**Crystals of two elements: density, bulk modulus, elastic constant C44 and elastic constant C11**

This table gives the density, bulk modulus, elastic constant C44 and elastic constant C11 of 18 crystals of two elements. The figures were calculated, using MACE-MPA-0+D3(BJ) within MACE.

| crystal | density (g/cm³) | bulk modulus (GPa) | C44 (GPa) | C11 (GPa) |
|---|---|---|---|---|
| InSe (P6_3/mmc) | 5.30 | 30 | 8 | 66.5 |
| HgSe (wurtzite) | 7.81 | 44 | 8 | 56.5 |
| InTe (P6_3/mmc) | 5.70 | 23 | 9 | 49.7 |
| Bi3Sb5 (R3m) | 8.06 | 30 | 12 | 62.8 |
| TiO2 (P3_121) | 2.37 | 14 | 13 | 35.7 |
| HfSe2 (CdI2 type) | 7.79 | 31 | 13 | 113.8 |
| SnS2 (CdI2 type) | 4.56 | 42 | 13 | 141.6 |
| AlSe (R3m) | 3.59 | 39 | 14 | 92.0 |
| ZnS (wurtzite) | 4.14 | 78 | 25 | 123.2 |
| Bi2Te3 (R-3m) | 7.85 | 40 | 26 | 69.0 |
| InAs (zinc blende) | 5.48 | 58 | 31 | 72.0 |
| GeO2 (P3_121) | 4.21 | 47 | 33 | 70.2 |
| ZnO (wurtzite) | 5.56 | 141 | 34 | 198.2 |
| GeO2 (Fd-3m) | 2.73 | 103 | 47 | 123.9 |
| SrO (rock salt) | 5.03 | 92 | 54 | 188.3 |
| TiO2 (rutile) | 4.22 | 208 | 110 | 251.8 |
| NbP (I4_1md) | 6.83 | 259 | 112 | 443.2 |
| CO2 (Fd-3m) | 2.36 | 296 | 216 | 424.6 |

Of the crystals listed, NbP has the highest elastic constant C11 (443.2 GPa) and TiO2 (P3_121) the lowest (35.7 GPa). There is a tendency, rather than a strict rule, for a higher elastic constant C11 to accompany a higher bulk modulus. Compare HfSe2 with HgSe. The elastic constant C11 is 113.8 GPa for HfSe2 and 56.5 GPa for HgSe, so HfSe2 has the higher elastic constant C11, but its bulk modulus is lower: 31 GPa against 44 GPa.